For 10 point defects in crystals that contain germanium, the outward shift of the neighbours and maximum shift of a host atom were calculated with LDA in CP2K. The results are listed in the table below.

\begin{tabular}{lrrrr}
\hline
crystal & crystal structure & defect & mean outward shift of neighbours (Å) & max. shift of a host atom (Å) \\
\hline
Ge2TeS & Pm & Ge-on-S antisite, cell of 32 atoms & -0.098 & 0.304 \\
Ge2SnSe2S & P3m1 & Se-on-S antisite, cell of 24 atoms & 0.045 & 0.066 \\
Ge2Sn & P-3m1 & Sn-on-Ge antisite (next to 4 Ge), cell of 24 atoms & 0.107 & 0.141 \\
Zr4Co7Ge6 & Im-3m & Zr vacancy, cell of 33 atoms & -0.075 & 0.161 \\
Mg4SiGe & P4/mmm & Mg-on-Si antisite, cell of 24 atoms & 0.064 & 0.065 \\
Ge2SnTe2Se & P3m1 & Sn vacancy, cell of 23 atoms & 0.077 & 0.302 \\
Ge2SbAsTe5 & P3m1 & Sb-on-As antisite, cell of 36 atoms & 0.109 & 0.138 \\
GeBi2Sb2Te7 & P-3m1 & Te-on-Sb antisite, cell of 36 atoms & 0.031 & 0.048 \\
GeBiSb3Te7 & P3m1 & Sb-on-Te antisite (site 7 of 7), cell of 36 atoms & -0.111 & 0.114 \\
Si3Ge3N8 & R-3m & Ge-on-Si antisite, cell of 28 atoms & 0.055 & 0.062 \\
\hline
\end{tabular}

Of the crystals listed, the Sb-on-As antisite in Ge2SbAsTe5 has the largest outward shift of the neighbours, 0.109 Å, and the Sb-on-Te antisite in GeBiSb3Te7 has the smallest, -0.111 Å. Here the maximum shift of a host atom and the outward shift of the neighbours do not vary together in any recognizable way. Compare the Ge-on-S antisite in Ge2TeS and the Sn vacancy in Ge2SnTe2Se. Their maximum shifts of a host atom, 0.304 Å and 0.302 Å, are close, while their outward shifts of the neighbours, -0.098 Å and 0.077 Å, differ markedly.